Worked example: density and lattice parameter a of crystals of space group P-6m2 that contain sulfur

Below you will find 19 crystals of space group P-6m2 that contain sulfur, together with their density and lattice parameter a. These numbers were calculated using VASP and r2SCAN+D3(BJ). The mean atomic mass in the table is not a result of the calculations. It follows directly from the chemical formula.

| crystal | density (g/cm³) | a (Å) | mean atomic mass (u) |
|---|---|---|---|
| TaReTe2S2 | 8.990 | 3.40 | 114.4 |
| ReMoTe2S2 | 7.702 | 3.39 | 100.2 |
| ReWS4 | 7.674 | 3.20 | 83.0 |
| ReW3S8 | 7.671 | 3.18 | 82.9 |
| TaMoTe2S2 | 7.471 | 3.40 | 99.4 |
| TaMoSe2S2 | 6.929 | 3.31 | 83.2 |
| HfWS4 | 6.853 | 3.34 | 81.8 |
| TiTaTe2S2 | 6.661 | 3.45 | 91.4 |
| TaMoS4 | 6.007 | 3.25 | 67.5 |
| TaNbS4 | 5.698 | 3.33 | 67.0 |
| TaSnS4 | 5.652 | 3.44 | 71.3 |
| HfMoS4 | 5.625 | 3.34 | 67.1 |
| Nb2WS6 | 5.374 | 3.27 | 62.4 |
| GaAgSeS | 4.946 | 3.88 | 72.2 |
| NbMo3S8 | 4.844 | 3.21 | 53.1 |
| MoSn3S8 | 4.600 | 3.47 | 59.0 |
| NbSnS4 | 4.492 | 3.45 | 56.6 |
| TiMoS4 | 4.085 | 3.24 | 45.3 |
| TiNbS4 | 3.856 | 3.33 | 44.8 |

Of the crystals in the table, GaAgSeS has the largest lattice parameter a, at 3.88 Å, and ReW3S8 has the smallest, at 3.18 Å. There is no clear link between the mean atomic mass and the lattice parameter a among these crystals. The 4 crystals that contain tungsten have a mean lattice parameter a of 3.25 Å, while the rest have a mean of 3.39 Å.